# Calculated volume per atom and minimum direct gap for crystals of three elements

Here we have 11 crystals of three elements, and the table gives their volume per atom and minimum direct gap as we calculate them with PBE+D3(BJ) in Quantum ESPRESSO.

| crystal | volume per atom (Å³) | minimum direct gap (eV) |
|---|---|---|
| NaGaBr4 (Cmcm) | 33.1 | 3.5 |
| In2PBr (R3m) | 32.0 | 1.2 |
| Ag4I3Cl (P3m1) | 29.4 | 1.1 |
| Bi4Te3S3 (R3m) | 29.2 | 0.3 |
| In8Se7S (P3m1) | 28.9 | 0.3 |
| MgHgCl4 (P-4m2) | 27.1 | 2.4 |
| Zn2AsI (R3m) | 26.8 | 0.4 |
| RbHO (P2_1/m) | 17.0 | 3.3 |
| LiLaO2 (P4/mmm) | 12.8 | 1.1 |
| GaAlN2 (P-4m2) | 11.0 | 2.8 |
| Si2CO2 (I-4m2) | 10.7 | 2.8 |

Sorting by volume per atom doesn't sort the crystals by minimum direct gap in any clear way. For MgHgCl4 we find a volume per atom of 27.1 Å³ and a minimum direct gap of 2.4 eV. For Zn2AsI the volume per atom is about the same, 26.8 Å³, but the minimum direct gap is clearly different, 0.4 eV.